Density and mean nearest-neighbour distance computed for crystals of space group I-4m2 that contain nitrogen

Table 1 gives calculated values of density and mean nearest-neighbour distance for 8 crystals of space group I-4m2 that contain nitrogen. The calculations used PBE and were run in CP2K. Unlike the other columns, the mean atomic mass comes from the formula alone.

| crystal | density (g/cm³) | mean nearest-neighbour distance (Å) | mean atomic mass (u) |
|---|---|---|---|
| HfSeSN2 | 6.599 | 2.145 | 63.5 |
| Al2GaAsN2 | 4.304 | 2.051 | 37.8 |
| ZrHfTi2N4 | 8.092 | 2.188 | 52.7 |
| TiMoN | 7.213 | 2.090 | 52.6 |
| ZrSeSN2 | 4.671 | 2.148 | 46.1 |
| Sc2AlGa2N5 | 4.259 | 2.000 | 32.6 |
| TiSeSN2 | 4.200 | 2.101 | 37.4 |
| GaIn4As4N | 5.481 | 2.510 | 84.3 |

At 2.510 Å, the mean nearest-neighbour distance of GaIn4As4N is the largest in the set. At 2.000 Å, that of Sc2AlGa2N5 is the smallest. Where the mean atomic mass is higher, the mean nearest-neighbour distance is usually larger as well. A counterexample is found in HfSeSN2 and ZrHfTi2N4. With 63.5 u against 52.7 u, HfSeSN2 has the higher mean atomic mass. With 2.145 Å against 2.188 Å, its mean nearest-neighbour distance is still smaller than that of ZrHfTi2N4. Consider the series TiSeSN2 2.101 Å, ZrSeSN2 2.148 Å, HfSeSN2 2.145 Å, in which one element descends a group of the periodic table. The mean nearest-neighbour distance follows no single direction from member to member.